# Crystals of three elements: calculated formation energies

For 9 crystals of three elements, the formation energies given below were computed with VASP at the PBEsol level. The mean atomic mass is not a computed quantity but follows directly from the chemical formula.

```
crystal            formation energy (eV/atom)  mean atomic mass (u)
Mg3Cd2O5 (I-4m2)                      -1.9989                 37.77
Ge3SnO8 (Pmmm)                        -1.7292                 38.72
MoTeO6 (P4/mmm)                       -1.3727                 39.94
Ti6Si2B (P-62m)                       -0.7070                 39.35
Ti4AlSi3 (I4/mmm)                     -0.5790                 37.84
TaVNi6 (P2_1/m)                       -0.3111                 73.01
GaIn5N6 (Cm)                          -0.1016                 60.66
TaWMo (Fmm2)                          -0.0806                153.58
TaNbCr4 (P6_3mc)                      -0.0619                 80.31
```

The highest formation energy in the table, -0.0619 eV/atom, belongs to TaNbCr4, and the lowest, -1.9989 eV/atom, to Mg3Cd2O5. A higher mean atomic mass is, for the most part, accompanied by a higher formation energy. This tendency is not without exceptions. Although MoTeO6 has the higher mean atomic mass (39.94 u against 37.84 u for Ti4AlSi3), its formation energy of -1.3727 eV/atom is lower than that of Ti4AlSi3, -0.5790 eV/atom.